My calculations with PET-OMAD-S+D3(BJ) in UPET gave the bulk modulus, Poisson's ratio and estimated Vickers hardness of the 17 crystals that contain indium shown in the table.

```
crystal	bulk modulus (GPa)	Poisson's ratio	estimated Vickers hardness (GPa)
Al3In5P4N4 (P3m1)	101	0.345	5.3
InN (zinc blende)	138	0.335	7.7
In6Sb2As3P (P31m)	55	0.323	3.3
In6SbAs4P (Pm)	57	0.317	3.6
In4As3P (Amm2)	62	0.313	4.0
Al2In3As5 (Imm2)	64	0.312	4.2
AlGaIn4As6 (P3m1)	63	0.311	4.1
InP (zinc blende)	71	0.308	4.7
AlGaInP3 (Cm)	80	0.301	5.6
Al5InP6 (Cm)	84	0.299	5.9
Al4InP5 (R3m)	83	0.299	5.9
GaInSb2 (Ima2)	50	0.299	3.5
Al5Ga2In3As10 (Pm)	67	0.297	4.7
Ga4In4AsP7 (Pm)	74	0.294	5.4
Al3GaInAs5 (Pm)	69	0.293	5.0
Ga4In2AsP5 (Cm)	76	0.293	5.5
AlGaInN3 (P2_1)	175	0.288	13.0
```

- The estimated Vickers hardness ranges from 3.3 GPa for In6Sb2As3P to 13.0 GPa for AlGaInN3.
- As far as I can see, the bulk modulus tends to be higher where the estimated Vickers hardness is higher, with some exceptions.
- For AlGaInP3 and Al3In5P4N4, the relation is reversed. The estimated Vickers hardness of AlGaInP3 is higher (5.6 GPa against 5.3 GPa), but its bulk modulus is lower (80 GPa against 101 GPa).